Results for crystals of space group R-3m that contain bismuth (band gap and density)

I calculated the band gap and density of 10 crystals of space group R-3m that contain bismuth with vdW-DF-cx, using SIESTA 5.4.2, and the values are collected in the table below. The mean atomic mass is not something I calculated. It follows directly from the formula.

| crystal | band gap (eV) | mean atomic mass (u) | density (g/cm³) |
|---|---|---|---|
| AgBiS2 | 0.37 | 95.2 | 7.23 |
| GeBi2As2I2 | 0.21 | 127.7 | 7.02 |
| MnBi2Te4 | 0.58 | 140.5 | 7.36 |
| GeBi2Sb2I2 | 0.20 | 141.1 | 7.01 |
| GeBi2Te4 | 0.57 | 143.0 | 7.31 |
| AgBiTe2 | 0.00 | 143.0 | 8.28 |
| GaInBi2 | 0.00 | 150.6 | 8.78 |
| K2Pb3Bi | 0.00 | 151.5 | 7.12 |
| K2PbBi3 | 0.00 | 152.1 | 7.08 |
| BiTe | 0.00 | 168.3 | 8.46 |

Where the band gap is larger, the mean atomic mass is mostly lower. An exception I noticed is MnBi2Te4: its band gap of 0.58 eV is above the 0.37 eV of AgBiS2, but its mean atomic mass, 140.5 u, is higher than the 95.2 u I get for AgBiS2. The same happens with GeBi2Te4 and GeBi2As2I2. The band gap is 0.57 eV for GeBi2Te4 and 0.21 eV for GeBi2As2I2, so the band gap of GeBi2Te4 is larger, and still the mean atomic mass of GeBi2Te4 (143.0 u) is higher than that of GeBi2As2I2 (127.7 u).